Crystals that contain ruthenium: degree of spin polarisation near the Fermi level and Fermi velocity

VASP calculations with TPSS gave the degree of spin polarisation near the Fermi level and Fermi velocity of the 6 crystals that contain ruthenium in the table. Geometries come from an earlier relaxation with PBE.

```
crystal            degree of spin polarisation (%)  mean Fermi velocity (×10⁵ m/s)
AlCdCoRu (P4mm)                              49.56                            2.98
CoIr2Ru (C2/m)                                8.20                            4.25
Co2RhRu (Cm)                                  1.96                            2.73
AlCoRuSn (P4mm)                              20.63                            5.24
Co2RuSi (Heusler)                            40.62                            3.48
Fe2NiRu (P4/mmm)                             23.71                            1.94
```

No consistent trend links degree of spin polarisation near the Fermi level and Fermi velocity in these data.